We calculated the net spin moment per atom and degree of spin polarisation near the Fermi level of 10 crystals that contain arsenic. The method was AM05. The program was VASP. The results are collected in the table below. Keep in mind how the structures were prepared. They were relaxed earlier with PBE.

```
crystal,structure,net moment per atom (μB),degree of spin polarisation (%)
FeReAs,P-62m,0.1,18.6
CrFeAs,P-62m,0.7,30.8
CrCoAs,P-62m,1.0,19.4
Fe4As,P-43m,1.8,38.7
LiFeAs,P4/nmm,0.4,34.9
MnCrAs2,P-3m1,1.3,8.3
CrCuAs,P-62m,1.3,34.7
KFe2As2,I4/mmm,0.3,66.8
LiMnAs,P4/nmm,0.5,7.4
BaCo2As2,I4/mmm,0.2,26.8
```

We looked for a connection between the degree of spin polarisation near the Fermi level and the net spin moment per atom. In this table, none is clearly visible. Let us compare averages. The 4 crystals that contain chromium have a mean net spin moment per atom of 1.1 μB. The rest have a mean net spin moment per atom of 0.6 μB. A similar degree of spin polarisation near the Fermi level does not mean a similar net spin moment per atom. LiFeAs has 34.9 % and CrCuAs has 34.7 %. Yet their net spin moment per atom values are 0.4 μB and 1.3 μB. Let us start with the net spin moment per atom. Fe4As has the largest net spin moment per atom in the table, at 1.8 μB. FeReAs has the smallest, at 0.1 μB.